# Table of effective hole mass, band gap and effective electron mass for crystals of four elements

SIESTA calculations with WC supplied the effective hole mass, band gap and effective electron mass of the 10 crystals of four elements tabulated below. Relaxed structures served as input, obtained beforehand with PBEsol.

| crystal | hole mass (mₑ) | band gap (eV) | electron mass (mₑ) |
|---|---|---|---|
| ZnCdHgTe3 (Imm2) | 0.09 | 0.407 | 0.04 |
| ZrSnPb2O6 (P4/mmm) | 1.63 | 2.252 | 0.28 |
| ZrHfPb2O6 (P4mm) | 0.57 | 2.120 | 0.32 |
| In2Cu3RhO6 (C2/m) | 1.25 | 0.646 | 0.55 |
| PtSn3Se2S6 (R-3m) | 0.73 | 0.527 | 0.63 |
| SrHf2PbO6 (Pmm2) | 0.73 | 3.405 | 0.67 |
| Lu2ScTaO7 (Ama2) | 1.62 | 3.282 | 1.12 |
| LaYNb2O8 (C2) | 1.76 | 3.461 | 1.23 |
| LuScSi2O7 (C2) | 3.01 | 4.673 | 1.96 |
| LaAl2FeO6 (I-42m) | 0.91 | 0.581 | 2.03 |

In most cases, a crystal whose band gap is larger also has a larger effective hole mass. Against the trend, SrHf2PbO6 combines a larger band gap than In2Cu3RhO6 (3.405 eV versus 0.646 eV) with a smaller effective hole mass (0.73 mₑ versus 1.25 mₑ). In this set the effective hole mass is largest for LuScSi2O7 (3.01 mₑ) and smallest for ZnCdHgTe3 (0.09 mₑ).